Grüneisen parameter, birefringence, Young's modulus and density of crystals of space group R-3

Listed below are 6 crystals of space group R-3 with their Grüneisen parameter, birefringence, Young's modulus and density, each worked out in VASP with PBEsol.

```
crystal   Grüneisen parameter at 300 K  birefringence, extraordinary less ordinary index  Young's modulus (GPa)  density (g/cm³)
CaMgC2O6                           1.0                                           −0.1903                 118.84            2.882
NaLiN2O6                           1.6                                           −0.2601                  50.25            2.367
AlInF6                             0.6                                            0.0064                  73.22            4.163
CdTiO3                             1.4                                           −0.1599                 143.13            5.873
AlGaF6                             0.7                                            0.0048                 109.70            3.859
ZnSiO3                             1.5                                            0.0314                 185.88            5.200
```

On the whole, crystals with a higher Young's modulus also have a higher density, though not every pair follows this. Not all crystals follow this pattern. The Young's modulus is higher for CaMgC2O6 (118.84 GPa) than for AlInF6 (73.22 GPa), whereas the density of CaMgC2O6 (2.882 g/cm³) is lower than that of AlInF6 (4.163 g/cm³). No crystal here goes above the density of CdTiO3, which is 5.873 g/cm³, or below that of NaLiN2O6, which is 2.367 g/cm³.